This table holds the calculated minimum direct gap and electron affinity of 8 films with (100) faces. The calculations were done in the unnamed plane-wave code at the r2SCAN+D3(BJ) level. The atomic positions and cell shapes were relaxed with PBEsol first.

| crystal | crystal structure | film | minimum direct gap (eV) | electron affinity (eV) |
|---|---|---|---|---|
| Sr2ZrTiO6(100) | I4/m | 8.4 Å | 3.405 | 2.9 |
| MgZn2Te3(100) | – | 11 Å, Te at the surface | 2.545 | 3.3 |
| Mg5Zn10Te9Se6(100) | – | 11 Å, Se at the surface | 2.122 | 3.6 |
| AlIn4As3P2(100) | I-4m2 | 4.2 Å | 1.961 | 3.5 |
| Mg5Zn10Te9S6(100) | – | 11 Å, S at the surface | 1.892 | 3.7 |
| Zn5Se2S3(100) | C2 | 17.3 Å | 1.810 | 4.2 |
| Mg2SiSnN4(100) | I-4 | 4.7 Å | 1.336 | 3.3 |
| AlIn2Sb2As(100) | Imm2 | 6.6 Å | 0.794 | 4.6 |

Crystals with a larger minimum direct gap mostly have a smaller electron affinity. An exception: Mg5Zn10Te9Se6(100) has a minimum direct gap of 2.122 eV and Mg2SiSnN4(100) one of 1.336 eV, so the minimum direct gap of Mg5Zn10Te9Se6(100) is larger. Even so, the electron affinity of Mg5Zn10Te9Se6(100) (3.6 eV) is larger than that of Mg2SiSnN4(100) (3.3 eV). The electron affinity is largest for AlIn2Sb2As(100) (4.6 eV) and smallest for Sr2ZrTiO6(100) (2.9 eV).